Each row is one of 9 films that contain sulfur. The surface energy, band gap and work function come from calculations with PBEsol. The program was VASP.

```
crystal         crystal structure    film  surface energy (J/m²)  band gap (eV)  work function (eV)
TiVS2(010)                 Pmc2_1   5.8 Å                    1.9           0.00               3.013
NbPS(001)                    Immm  11.9 Å                    1.4           0.00               5.082
Pt2TeS(010)                P2_1/m   5.7 Å                    1.0           0.00               4.938
PdPtSe2S2(001)             P2_1/c   8.4 Å                    0.7           0.00               5.098
TaHgS2(11-20)                R-3m   8.3 Å                    0.6           0.00               4.715
Bi3Se2S(11-20)              P-3m1   9.0 Å                    0.4           0.00               3.861
NiSeS(001)                 P2_1/c   5.7 Å                    0.4           0.00               5.018
CuS2(001)                    Pa-3  11.4 Å                    0.3           0.00               5.183
Ga3SbS4(100)               I4/mmm   5.4 Å                    0.2           0.00               4.021
```

TiVS2(010) has the highest surface energy in the table, at 1.9 J/m². Ga3SbS4(100) has the lowest surface energy, at 0.2 J/m². Knowing the surface energy of a crystal here does not help to guess its work function.